Below are PBE values of formation energy and minimum optical phonon frequency for 10 crystals of space group P-43m, obtained with GPAW 26.7.0.

| crystal | formation energy (eV/atom) | min. optical phonon at Γ (cm⁻¹) |
|---|---|---|
| Ge5C3 | 0.60 | 135.37 |
| Ag3AuCl4 | -0.33 | -29.27 |
| LiAg3Cl4 | -0.82 | 23.84 |
| Ge7Sn | 0.03 | 61.97 |
| Li4InAg3S4 | -0.61 | 17.37 |
| Si3C5 | 0.17 | 376.80 |
| Sn5C3 | 0.94 | 70.65 |
| Si7Sn | 0.08 | 96.96 |
| Si5C3 | 0.17 | 245.45 |
| Rb4SeS4 | -0.69 | 31.75 |

Crystals with a higher minimum optical phonon frequency mostly have a higher formation energy as well. The trend does not hold for Si3C5 and Sn5C3: with a higher minimum optical phonon frequency (376.80 cm⁻¹ against 70.65 cm⁻¹), Si3C5 has a lower formation energy (0.17 eV/atom against 0.94 eV/atom). Likewise, the higher minimum optical phonon frequency of LiAg3Cl4 relative to Ag3AuCl4 (23.84 cm⁻¹ vs. -29.27 cm⁻¹) coincides with a lower formation energy (-0.82 eV/atom vs. -0.33 eV/atom). Negative entries in the phonon table denote imaginary frequencies and indicate that the structure is unstable in this form.